## Degree of spin polarisation near the Fermi level, net spin moment per atom and density of states near the Fermi level for a set of crystals of four elements

For 9 crystals of four elements, we calculated the degree of spin polarisation near the Fermi level, net spin moment per atom and density of states near the Fermi level using PBEsol as implemented in GPAW with local orbitals, and the results are collected here. Mean atomic masses are taken from the chemical formulas rather than from the calculations.

```json
[
  {"crystal": "HfCoIrSi2 (Cmme)", "mean atomic mass (u)": 97, "degree of spin polarisation (%)": 5.24, "net moment per atom (μB)": 0.0, "DOS within 0.2 eV of the Fermi level (states/eV per atom)": 0.463},
  {"crystal": "RuSnPb2O6 (I4/m)", "mean atomic mass (u)": 73, "degree of spin polarisation (%)": 73.54, "net moment per atom (μB)": 0.2, "DOS within 0.2 eV of the Fermi level (states/eV per atom)": 0.480},
  {"crystal": "FeCu2SnSe4 (I-42m)", "mean atomic mass (u)": 77, "degree of spin polarisation (%)": 39.49, "net moment per atom (μB)": 0.5, "DOS within 0.2 eV of the Fermi level (states/eV per atom)": 0.428},
  {"crystal": "VGeSnC (P3m1)", "mean atomic mass (u)": 64, "degree of spin polarisation (%)": 21.68, "net moment per atom (μB)": 0.5, "DOS within 0.2 eV of the Fermi level (states/eV per atom)": 0.641},
  {"crystal": "NbFeCo3Cu3 (P-4m2)", "mean atomic mass (u)": 65, "degree of spin polarisation (%)": 62.59, "net moment per atom (μB)": 0.6, "DOS within 0.2 eV of the Fermi level (states/eV per atom)": 0.600},
  {"crystal": "Fe2BiSbO6 (R3)", "mean atomic mass (u)": 54, "degree of spin polarisation (%)": 99.72, "net moment per atom (μB)": 0.6, "DOS within 0.2 eV of the Fermi level (states/eV per atom)": 0.426},
  {"crystal": "Fe2BiAsO6 (R3)", "mean atomic mass (u)": 49, "degree of spin polarisation (%)": 99.89, "net moment per atom (μB)": 0.6, "DOS within 0.2 eV of the Fermi level (states/eV per atom)": 0.402},
  {"crystal": "SrHfFe4Ge4 (C2/m)", "mean atomic mass (u)": 78, "degree of spin polarisation (%)": 2.18, "net moment per atom (μB)": 0.7, "DOS within 0.2 eV of the Fermi level (states/eV per atom)": 0.646},
  {"crystal": "SrZrFe4Ge4 (C2/m)", "mean atomic mass (u)": 69, "degree of spin polarisation (%)": 4.62, "net moment per atom (μB)": 0.7, "DOS within 0.2 eV of the Fermi level (states/eV per atom)": 0.646}
]
```

The mean density of states near the Fermi level comes to 0.644 states/eV per atom across the 3 crystals that contain germanium, and to 0.467 states/eV per atom across the others. The degree of spin polarisation near the Fermi level and the density of states near the Fermi level broadly move in opposite directions: where the degree of spin polarisation near the Fermi level is higher, the density of states near the Fermi level is mostly lower. Compare RuSnPb2O6 and FeCu2SnSe4: the degree of spin polarisation near the Fermi level is higher for RuSnPb2O6 (73.54 % against 39.49 %), while the density of states near the Fermi level of RuSnPb2O6 is higher (0.480 states/eV per atom against 0.428 states/eV per atom). Another counterexample comes from NbFeCo3Cu3 and HfCoIrSi2. Although NbFeCo3Cu3 shows the higher degree of spin polarisation near the Fermi level of the two, at 62.59 % against 5.24 %, its density of states near the Fermi level is higher, with 0.600 states/eV per atom for NbFeCo3Cu3 and 0.463 states/eV per atom for HfCoIrSi2.